The table below lists the substitution energy and density of states near the Fermi level of 16 lead-doped crystals that contain indium, calculated with r2SCAN in VASP 6.6.1.

```
crystal	crystal structure	defect	substitution energy (eV)	DOS within 0.4 eV of the Fermi level (states/eV per atom)
InSnO4	I-4m2	Pb-doped, cell of 30 atoms	2.77	1.05
Ga2In2AsN3	R3m	Pb-doped, cell of 32 atoms	2.21	0.12
InPt7	Fm-3m	Pb-doped, cell of 32 atoms	1.38	0.99
In3Pd2	P-3m1	Pb-doped, cell of 30 atoms	0.92	0.28
InPd3	I4/mmm	Pb-doped, cell of 32 atoms	0.79	0.46
LuInAu2	Heusler	Pb-doped, cell of 32 atoms	0.65	0.34
Ga2InBi2Sb	P3m1	Pb-doped, cell of 24 atoms	0.60	0.14
InAgSe2	R-3m	Pb-doped, cell of 28 atoms	0.38	0.36
Nb3In	Pm-3n	Pb-doped, cell of 32 atoms	0.35	1.23
Th3In5	Cmcm	Pb-doped, cell of 32 atoms	0.25	0.49
GaInTe2	R-3m	Pb-doped, cell of 52 atoms	0.06	0.39
InTe	rock salt	Pb-doped, cell of 32 atoms	-0.01	0.43
GaInSb2	Cm	Pb-doped, cell of 32 atoms	-0.02	0.38
Na3InO2	Pmmm	Pb-doped, cell of 24 atoms	-0.08	0.22
In4Te3	R-3m	Pb-doped, cell of 28 atoms	-0.20	0.39
In3Bi3S8	R-3m	Pb-doped, cell of 28 atoms	-0.33	0.19
```

The highest substitution energy in the table belongs to Pb-doped InSnO4 (2.77 eV), whereas the lowest substitution energy is found for Pb-doped In3Bi3S8 (−0.33 eV). For the crystals considered here, the density of states near the Fermi level and the substitution energy vary largely independently of each other. For the rest of the table the mean substitution energy is 0.76 eV, whereas for the 3 crystals that contain tellurium it is −0.05 eV. Only neutral defects are treated, and the pure elements serve as the reservoir for exchanged atoms.